The volume per atom and density of 8 crystals that contain scandium were computed in UPET 0.3.1 at the PET-MAD-S 1.6 level and are listed here. The mean atomic mass is not a calculated result but follows from the formula.

| crystal | structure | volume per atom (Å³) | density (g/cm³) | mean atomic mass (u) |
|---|---|---|---|---|
| YScAl2N4 | Cmmm | 11.0 | 4.61 | 30.48 |
| Sr2ScTaO6 | P4/mmm | 13.3 | 6.22 | 49.71 |
| MgSc2 | P6_3/mmc | 24.5 | 2.58 | 38.07 |
| Ba6MgSc | P-6m2 | 49.1 | 3.78 | 111.66 |
| LaScS3 | Pnma | 23.0 | 4.04 | 56.01 |
| ScTaPb2O6 | P4/mmm | 13.4 | 9.12 | 73.63 |
| ScNbGe2O6 | Amm2 | 13.6 | 4.63 | 37.91 |
| Sc2TiSiO7 | Cm | 12.3 | 3.41 | 25.26 |

- In most pairs, the crystal with the higher mean atomic mass also has the larger volume per atom.
- Compare ScTaPb2O6 with MgSc2: the mean atomic mass is 73.63 u against 38.07 u, while the volume per atom is 13.4 Å³ against 24.5 Å³, so ScTaPb2O6 has the smaller volume per atom despite the higher mean atomic mass.
- The comparison of Sr2ScTaO6 with ScNbGe2O6 gives one more exception. Although Sr2ScTaO6 has the higher mean atomic mass (49.71 u against 37.91 u), its volume per atom is smaller than that of ScNbGe2O6 (13.3 Å³ against 13.6 Å³).
- At 49.1 Å³, the volume per atom of Ba6MgSc is the largest in the set, and at 11.0 Å³, that of YScAl2N4 is the smallest.
- Of the crystals listed, 4 contain oxygen. Their mean volume per atom is 13.2 Å³, while that of the others is 26.9 Å³.

Calculations of this kind do not show whether all of these crystals can be made. Some exist only on paper.